# Calculated mean nearest-neighbour distance and minimum direct gap of crystals that contain germanium

Listed below are 8 crystals that contain germanium together with their mean nearest-neighbour distance and minimum direct gap, as calculated with SCAN in VASP.

| crystal | mean nearest-neighbour distance (Å) | minimum direct gap (eV) |
|---|---|---|
| Ge4SnSe5 (Cm) | 2.67 | 0.2 |
| BaSrHfGeO6 (F-43m) | 2.11 | 4.9 |
| Si3Ge (R3m) | 2.36 | 1.5 |
| Ge3N4 (Fd-3m) | 1.92 | 2.6 |
| Si6GeSn5 (Cm) | 2.46 | 0.3 |
| Ge2TeSe (R-3m) | 2.86 | 0.2 |
| Si2Ge (I4_1/amd) | 2.37 | 0.7 |
| SiGe (P-3m1) | 2.38 | 1.0 |

In this set, no crystal exceeds Ge2TeSe in mean nearest-neighbour distance (2.86 Å), and none falls below Ge3N4 (1.92 Å). There is a general tendency for the minimum direct gap to be smaller where the mean nearest-neighbour distance is larger. Compare BaSrHfGeO6 with Ge3N4. Although BaSrHfGeO6 has the larger mean nearest-neighbour distance (2.11 Å versus 1.92 Å), its minimum direct gap of 4.9 eV is larger than that of Ge3N4, which is 2.6 eV.